### Electron affinity and ionisation energy of films with (0001) faces

Data: electron affinity and ionisation energy of 6 films with (0001) faces, each value calculated in SIESTA with WC. The geometries come from an earlier relaxation with PBE.

```
crystal,crystal structure,film,electron affinity (eV),ionisation energy (eV)
AlGaO3(0001),R-3,4.5 Å,3.19,6.0
GaInO3(0001),R-3,19.1 Å,4.72,6.2
Rb3As(0001),P6_3/mmc,10.9 Å,0.71,0.8
Si3N4(0001),P6_3/m,4.4 Å,4.66,5.8
Ge3N4(0001),P6_3/m,4.7 Å,5.76,6.1
ZnSnO3(0001),R-3,9.5 Å,4.83,6.8
```

In the table, ZnSnO3(0001) has the highest ionisation energy, at 6.8 eV, and Rb3As(0001) has the lowest ionisation energy, at 0.8 eV. In most cases, a crystal whose electron affinity is larger also has a higher ionisation energy. Compare Si3N4(0001) with AlGaO3(0001): the electron affinity is 4.66 eV and 3.19 eV, so Si3N4(0001) has the larger electron affinity. The ionisation energy of Si3N4(0001) (5.8 eV) is nevertheless lower than that of AlGaO3(0001) (6.0 eV). For the 3 crystals that contain oxygen, the ionisation energy averages 6.3 eV, compared with 4.2 eV for all others.